# Crystals of space group Pm: computed formation energy and volume per atom

The table lists formation energy and volume per atom for 14 crystals of space group Pm, calculated at the PBE level with the unnamed code. Mean atomic masses are taken from the formulas, not from the calculations.

```
crystal        formation energy (eV/atom)  volume per atom (Å³)  mean atomic mass (u)
Ge3SnTe2SeS                         −0.19                  26.9                 87.85
Si2Ge4SnPb                           0.16                  26.5                 84.07
PdPt3Si2Ge2                         −0.54                  16.1                111.64
Pt7IrSi6Ge2                         −0.62                  15.6                116.97
HfSi3Ge2C2                           0.01                  15.3                 54.00
NiPtSiGe                            −0.48                  14.7                 88.62
TaSi3Ge2C2                           0.10                  14.6                 54.31
NiRuSiGe                            −0.44                  13.7                 65.12
Ni3PdSi2Ge2                         −0.41                  13.7                 60.49
Ni5Pt3Si7Ge                         −0.53                  13.7                 71.75
Ni3Pd2Pt3Si4                        −0.60                  13.5                 90.54
Ti3Co2NiSi2Ge                       −0.74                  13.3                 49.88
ScAlGaInN4                          −0.78                  13.1                 39.06
MgZn3Sn2O8                          −1.65                  12.0                 41.85
```

Si2Ge4SnPb has the highest formation energy in the table (0.16 eV/atom), and MgZn3Sn2O8 has the lowest formation energy (−1.65 eV/atom). As a rule, though not strictly, formation energies and volumes per atom rise together in this table. The tendency does not hold for NiRuSiGe and Pt7IrSi6Ge2. With a higher formation energy (−0.44 eV/atom against −0.62 eV/atom), NiRuSiGe still has a smaller volume per atom (13.7 Å³ against 15.6 Å³). The mean formation energy is −0.33 eV/atom for the 11 crystals that contain germanium and −1.01 eV/atom for all others.